**Computed minimum optical phonon frequency, Poisson's ratio and shear modulus for crystals of space group P6_3/mmc**

The minimum optical phonon frequency, Poisson's ratio and shear modulus reported here for 15 crystals of space group P6_3/mmc are calculated values. They were obtained with GPAW 26.7.0, using PBEsol.

<table>
<tr><th>crystal</th><th>min. optical phonon at Γ (cm⁻¹)</th><th>Poisson's ratio</th><th>shear modulus (GPa)</th></tr>
<tr><td>Cs3AgO</td><td>21</td><td>0.296</td><td>3.82</td></tr>
<tr><td>NaAuSe</td><td>29</td><td>0.375</td><td>11.29</td></tr>
<tr><td>CsHgSb</td><td>26</td><td>0.271</td><td>12.82</td></tr>
<tr><td>NaHgSb</td><td>-57</td><td>0.293</td><td>13.14</td></tr>
<tr><td>ScInSe3</td><td>31</td><td>0.390</td><td>14.40</td></tr>
<tr><td>Mg</td><td>89</td><td>0.283</td><td>18.79</td></tr>
<tr><td>Sn</td><td>27</td><td>0.271</td><td>23.23</td></tr>
<tr><td>LaLuO3</td><td>57</td><td>0.313</td><td>59.83</td></tr>
<tr><td>Ta2Al3Rh</td><td>79</td><td>0.257</td><td>108.80</td></tr>
<tr><td>Ta2Al3Ir</td><td>54</td><td>0.261</td><td>113.38</td></tr>
<tr><td>Ta2Al3Pt</td><td>81</td><td>0.250</td><td>113.85</td></tr>
<tr><td>TiNb2AlC2</td><td>74</td><td>0.228</td><td>135.03</td></tr>
<tr><td>Ti3GaC2</td><td>77</td><td>0.193</td><td>135.17</td></tr>
<tr><td>TiAlMo2C2</td><td>70</td><td>0.251</td><td>139.74</td></tr>
<tr><td>ScAl3C3</td><td>72</td><td>0.182</td><td>141.19</td></tr>
</table>

The shear moduli and Poisson's ratios in the table are broadly anticorrelated: crystals with a higher shear modulus mostly show a lower Poisson's ratio. One deviation from the trend is found when LaLuO3 is compared with CsHgSb: with a higher shear modulus (59.83 GPa against 12.82 GPa), LaLuO3 nevertheless has a Poisson's ratio that is higher (0.313 against 0.271). With 0.390, ScInSe3 has the highest Poisson's ratio of all crystals in the table, whereas the Poisson's ratio of ScAl3C3 is lowest, at 0.182. When the crystals are divided according to whether they contain carbon, the mean Poisson's ratio is 0.213 for the 4 that do and 0.296 for those that do not.

In the table of phonon frequencies, negative values denote imaginary frequencies, which indicate that the structure is not stable in this form.